For 8 films that contain manganese, the mean nearest-neighbour distance and surface energy were calculated with CHGNet 0.3.0 using the chgnet package, and the results are collected below.

```
crystal        crystal structure   film  mean nearest-neighbour distance (Å)  surface energy (J/m²)
Mn3Ir(0001)             P6_3/mmc  4.0 Å                                 2.33                  1.443
MnP(100)                    Pnma  7.7 Å                                 2.27                  1.262
MnAlNi2(110)             Heusler  8.1 Å                                 2.44                  1.142
LaMnSi(100)               P4/nmm  8.0 Å                                 2.54                  0.840
MnGa(110)                 P4/mmm  7.7 Å                                 2.63                  0.757
MnNi2Sn(110)             Heusler  8.6 Å                                 2.51                  0.672
MnCuAs(010)                 Pnma  7.4 Å                                 2.46                  0.569
Na2MnCl4(010)               Pbam  5.9 Å                                 2.55                  0.184
```

Of all entries, MnGa(110) has the largest mean nearest-neighbour distance, at 2.63 Å, and MnP(100) the smallest mean nearest-neighbour distance, at 2.27 Å. Crystals with a larger mean nearest-neighbour distance tend to have a lower surface energy. LaMnSi(100) runs against this trend: its mean nearest-neighbour distance is larger than that of MnCuAs(010) (2.54 Å against 2.46 Å), yet its surface energy is higher (0.840 J/m² against 0.569 J/m²). For LaMnSi(100) and Na2MnCl4(010), the mean nearest-neighbour distance is almost the same, 2.54 Å and 2.55 Å, whereas the surface energy is clearly different, 0.840 J/m² and 0.184 J/m².